Crystals of space group Pm compared by degree of spin polarisation near the Fermi level, net spin moment per atom and formation energy

Listed here are 7 crystals of space group Pm together with their degree of spin polarisation near the Fermi level, net spin moment per atom and formation energy, each obtained from a PBEsol calculation in VASP.

| crystal | degree of spin polarisation (%) | net moment per atom (μB) | formation energy (eV/atom) |
|---|---|---|---|
| FePt3B4 | 1 | 0.1 | -0.0652 |
| FeNi3B4 | 8 | 0.1 | -0.3602 |
| FePd3B4 | 14 | 0.1 | -0.1444 |
| V2Pd3PtGe2 | 53 | 0.3 | -0.3244 |
| CdCo3O4 | 72 | 1.1 | -0.6909 |
| Ba2VBiO6 | 73 | 0.0 | -2.1956 |
| Ba2VSbO6 | 74 | 0.1 | -2.3074 |

As a rule, though with exceptions, a crystal whose formation energy is higher has a lower degree of spin polarisation near the Fermi level. Compare FePd3B4 with FeNi3B4. The former has the higher formation energy, -0.1444 eV/atom against -0.3602 eV/atom, but its degree of spin polarisation near the Fermi level is higher, 14 % against 8 %. Replacing one element by the next one down its group does not change the degree of spin polarisation near the Fermi level in a single direction: FeNi3B4 8 %, FePd3B4 14 %, FePt3B4 1 %.